Films with (001) faces: work function and density of states near the Fermi level

This table collects 10 films with (001) faces together with their work function and density of states near the Fermi level. The values come from calculations with PBE, run in SIESTA. The crystal structures themselves come from an earlier relaxation with PBEsol, a separate method.

\begin{tabular}{lrrrr}
\hline
crystal & crystal structure & film & work function (eV) & DOS within 0.2 eV of the Fermi level (states/eV per atom) \\
\hline
Co3Cu2(001) & C2/m & 7.9 Å & 4.064 & 1.01 \\
PtSi(001) & Pnma & 5.9 Å & 4.669 & 0.52 \\
TiSi2(001) & Cmcm & 3.6 Å & 4.103 & 0.69 \\
Pt(001) & fcc & 17.6 Å & 5.484 & 1.86 \\
TiSi(001) & Pnma & 7.4 Å & 3.790 & 1.03 \\
Ag(001) & fcc & 8.1 Å & 3.998 & 0.25 \\
MgAl(001) & P2/m & 22.7 Å & 3.347 & 0.40 \\
Mg3Ru2(001) & P4\_132 & 5.2 Å & 3.386 & 0.55 \\
WSiGe(001) & C2/m & 12.1 Å & 4.707 & 0.42 \\
HfSi2(001) & Cmcm & 7.3 Å & 4.078 & 0.35 \\
\hline
\end{tabular}

- The highest density of states near the Fermi level belongs to Pt(001) (1.86 states/eV per atom), and the lowest to Ag(001) (0.25 states/eV per atom).
- In this table, the work function and the density of states near the Fermi level are not related in any clear way.
- For Co3Cu2(001), the work function is 4.064 eV and the density of states near the Fermi level is 1.01 states/eV per atom. For Ag(001), the work function is close at 3.998 eV, but the density of states near the Fermi level is clearly different at 0.25 states/eV per atom.